Table of distance to the site's neighbours and change in volume per atom for point defects in crystals that contain tin

GPAW 26.7.0 calculations with SCAN gave the distance to the site's neighbours and change in volume per atom of the 6 point defects in crystals that contain tin tabulated below.

```
crystal    crystal structure                                              defect  mean distance to neighbours (Å)  change in volume (%)
Si3Ge3Sn2               P3m1                          Bi-doped, cell of 32 atoms                            2.680                   1.2
AuSn               NiAs type                                              25% Ga                            2.834                   1.3
GeSnTeSe                Pmm2  12.5% Cu, −0.75% biaxial strain in the (001) plane                            2.640                  -0.3
SiGe5Sn2                P3m1                                               20% P                            2.540                  -0.5
Si7Sn                  P-4m2                                            14.3% Ga                            2.448                   2.3
SnSe               rock salt                                              25% Bi                            3.018                   1.5
```

The largest change in volume per atom belongs to Si7Sn with 14.3% Ga (2.3 %), the smallest change in volume per atom to SiGe5Sn2 with 20% P (-0.5 %). Across these crystals, distance to the site's neighbours and change in volume per atom vary without a clear connection. The 3 crystals that contain germanium have a mean change in volume per atom of 0.1 %, the others one of 1.7 %.